## Worked example: effective hole mass and minimum direct gap of crystals of space group P3m1

The following table contains calculated values of effective hole mass and minimum direct gap for 7 crystals of space group P3m1. The calculations were carried out in GPAW with PBE+D3(BJ). Before these calculations, the crystal structures had been relaxed with PBEsol.

```
crystal,hole mass (mₑ),minimum direct gap (eV)
Ga3AsP2,0.175,1.310
Al3As2P,0.274,2.184
MgZn2CdS4,0.541,1.713
Al4GaInSb6,0.150,0.325
LaAlGaSb3,0.179,0.442
AlGaInP3,0.250,1.182
ZnCd3Se4,0.202,0.672
```

The largest minimum direct gap in the table is found for Al3As2P (2.184 eV), and the smallest minimum direct gap for Al4GaInSb6 (0.325 eV). It can be seen that minimum direct gap and effective hole mass mostly rise together: the crystals with a larger minimum direct gap usually have a larger effective hole mass. An exception to this tendency is formed by Ga3AsP2 and ZnCd3Se4. The minimum direct gap of Ga3AsP2 is larger (1.310 eV against 0.672 eV), yet its effective hole mass (0.175 mₑ) is smaller than that of ZnCd3Se4 (0.202 mₑ). If only the 3 crystals that contain phosphorus are considered, a mean minimum direct gap of 1.559 eV is obtained, compared with 0.788 eV for the remaining crystals.